### Calculated surface energy, net spin moment per atom and density of states near the Fermi level of films with (110) faces

Below are the surface energy, net spin moment per atom and density of states near the Fermi level of 19 films with (110) faces. They were calculated with PBE. The program was VASP 6.6.1.

```
crystal        crystal structure    film  surface energy (J/m²)  net moment per atom (μB)  DOS within 0.2 eV of the Fermi level (states/eV per atom)
NaCr2S4(110)                P2/m   6.0 Å                   0.40                       0.7                                                        0.4
CrAu4(110)                  I4/m  13.8 Å                   1.00                       0.8                                                        0.5
FeCo2Pd(110)                P4mm   5.6 Å                   2.00                       1.7                                                        1.0
NiPd(110)                 P4/mmm  11.5 Å                   1.69                       0.5                                                        1.7
CoPt(110)                 P4/mmm   7.6 Å                   2.15                       1.2                                                        1.5
FePd3(110)                  Pmmm   4.5 Å                   1.39                       1.0                                                        0.9
Fe2Ni(110)                I4/mmm   8.8 Å                   2.34                       2.0                                                        1.0
Ti2MnCo(110)              P4/mmm   8.4 Å                   2.39                       0.3                                                        0.8
MnAlInCu(110)               P4mm   8.4 Å                   0.92                       0.8                                                        0.5
MnAlNiPd(110)               P4mm   8.3 Å                   1.39                       1.1                                                        0.5
ZnFeNiSn(110)               P4mm   8.6 Å                   0.59                       0.7                                                        0.6
Co2CuAg(110)                P4mm   7.6 Å                   1.44                       0.8                                                        0.7
MnFe2Co(110)                P4mm   8.0 Å                   2.50                       2.2                                                        1.3
Fe(110)                      bcc  12.0 Å                   2.45                       2.3                                                        1.1
FeRu(110)              CsCl type   6.3 Å                   2.36                       1.6                                                        1.4
FeCo(110)              CsCl type  10.1 Å                   2.27                       2.2                                                        0.7
FePd(110)                 P4/mmm   3.8 Å                   1.73                       1.8                                                        1.1
Fe2Co(110)                  Cmme   4.6 Å                   2.45                       2.4                                                        1.0
FeRh(110)              CsCl type  12.8 Å                   1.90                       2.1                                                        0.9
```

The largest net spin moment per atom belongs to Fe2Co(110). The smallest net spin moment per atom belongs to Ti2MnCo(110). As a rule, a larger net spin moment per atom goes with a higher surface energy in this table. MnAlNiPd(110) and Ti2MnCo(110) go against this tendency. The net spin moment per atom of MnAlNiPd(110) is larger, at 1.1 μB against 0.3 μB. Yet its surface energy is lower, at 1.39 J/m² against 2.39 J/m². Likewise, CrAu4(110) has a larger net spin moment per atom than NiPd(110), with 0.8 μB against 0.5 μB. Despite this, the surface energy of CrAu4(110) is lower than that of NiPd(110), with 1.00 J/m² against 1.69 J/m². Consider the 11 crystals that contain iron. Their net spin moment per atom has a mean of 1.8 μB. The other crystals have a mean net spin moment per atom of 0.8 μB.